## Computed density of states near the Fermi level and formation energy of selected crystals of space group I4/mmm

In the table, calculated values of the density of states near the Fermi level and formation energy are given for 7 crystals of space group I4/mmm. The calculations were performed with VASP at the OFR2 level. Unlike the other quantities, the mean atomic mass follows from the composition alone and was not obtained from the calculations.

```
crystal  mean atomic mass (u)  DOS within 0.2 eV of the Fermi level (states/eV per atom)  formation energy (eV/atom)
Nb7W                    104.3                                                      1.276                     −0.0165
V2Ga                     57.2                                                      0.904                     −0.2272
V2Al                     43.0                                                      0.878                     −0.2058
Ta2Al3                   88.6                                                      0.779                     −0.1470
Ta2Ag3                  137.1                                                      0.740                      0.3006
V2In                     72.2                                                      0.675                      0.0018
V2Sn                     73.5                                                      0.662                     −0.0881
```

Crystals with a higher formation energy tend to have a higher mean atomic mass as well. V2In goes against this: its formation energy is higher than that of Ta2Al3 (0.0018 eV/atom against −0.1470 eV/atom), yet its mean atomic mass is lower (72.2 u against 88.6 u).